A table of crystals of space group I4_1/amd with their minimum direct gaps

Calculations with revPBE in GPAW 26.7.0 give the minimum direct gaps for the 9 crystals of space group I4_1/amd in the table below. The atomic positions and cell shapes come from an earlier relaxation with PBE. The mean atomic mass is not a result of the calculations. It follows directly from the formula of each crystal.

```json
[
  {"crystal": "HfO2", "minimum direct gap (eV)": 4.7, "mean atomic mass (u)": 70.16},
  {"crystal": "LuAlN2", "minimum direct gap (eV)": 1.1, "mean atomic mass (u)": 57.49},
  {"crystal": "ZrSnO4", "minimum direct gap (eV)": 2.7, "mean atomic mass (u)": 45.66},
  {"crystal": "InAlN2", "minimum direct gap (eV)": 1.9, "mean atomic mass (u)": 42.45},
  {"crystal": "YAlN2", "minimum direct gap (eV)": 1.2, "mean atomic mass (u)": 35.98},
  {"crystal": "ZrTiO4", "minimum direct gap (eV)": 3.4, "mean atomic mass (u)": 33.85},
  {"crystal": "GaAlN2", "minimum direct gap (eV)": 2.1, "mean atomic mass (u)": 31.18},
  {"crystal": "ZrSiO4", "minimum direct gap (eV)": 4.8, "mean atomic mass (u)": 30.55},
  {"crystal": "TiO2", "minimum direct gap (eV)": 2.5, "mean atomic mass (u)": 26.62}
]
```

The minimum direct gap is largest for ZrSiO4, at 4.8 eV, and smallest for LuAlN2, at 1.1 eV. We find no clear connection between the mean atomic mass and the minimum direct gap of these crystals. Averaged over the 5 crystals that contain oxygen, the minimum direct gap is 3.6 eV, compared with 1.6 eV for the remaining crystals.